# Table of work function, density of states near the Fermi level and surface energy for films that contain titanium

Below are the work function, density of states near the Fermi level and surface energy of 17 films that contain titanium, all calculated with PBEsol in the unnamed plane-wave code.

| crystal | crystal structure | film | work function (eV) | DOS within 0.2 eV of the Fermi level (states/eV per atom) | surface energy (J/m²) |
|---|---|---|---|---|---|
| TiAl5Ru6(010) | Cmmm | 12.7 Å | 4.8 | 0.9 | 2.5 |
| Ti3Sn(10-10) | P6_3/mmc | 15.2 Å | 4.3 | 1.3 | 1.7 |
| HfTiGa2As2(100) | C2 | 8.9 Å | 4.3 | 0.6 | 1.4 |
| TiAlAg2(110) | P4/mmm | 8.4 Å | 4.3 | 0.8 | 1.4 |
| Ti4MoN5(100) | C2/m | 8.6 Å | 4.0 | 0.5 | 3.0 |
| Ti3Al2Mo(10-10) | P-3m1 | 11.6 Å | 4.0 | 0.8 | 2.4 |
| TiSe(10-10) | NiAs type | 11.6 Å | 3.9 | 0.9 | 1.1 |
| TiNbB2(010) | Amm2 | 8.2 Å | 3.9 | 0.7 | 3.8 |
| Ti5AlSb2(101) | I4/mcm | 9.2 Å | 3.9 | 1.2 | 1.8 |
| Ti5Ru4W(101) | P4/mmm | 9.0 Å | 3.8 | 0.7 | 3.1 |
| Ti3SeS2(010) | Cm | 9.8 Å | 3.7 | 0.8 | 1.8 |
| TiNb2N3(010) | Cmcm | 15.3 Å | 3.7 | 0.4 | 2.4 |
| Ti2Pd(101) | I4/mmm | 14.7 Å | 3.4 | 0.9 | 2.2 |
| TiTa2Nb2N5(100) | C2/m | 13.9 Å | 3.3 | 0.4 | 1.9 |
| TiNbC(11-20) | P3m1 | 6.1 Å | 3.3 | 0.8 | 3.1 |
| Ti2AlO5(001) | Cmcm | 9.7 Å | 3.1 | 0.6 | 1.5 |
| ZrTi2N2O(110) | I4mm | 10.9 Å | 2.5 | 0.4 | 1.2 |

The highest surface energy belongs to TiNbB2(010) (3.8 J/m²), while TiSe(10-10) has the lowest (1.1 J/m²). The density of states near the Fermi level and the surface energy don't seem to be related in any clear way here. On average, the surface energy is 2.8 J/m² for the 4 crystals that contain niobium and 1.9 J/m² for the others.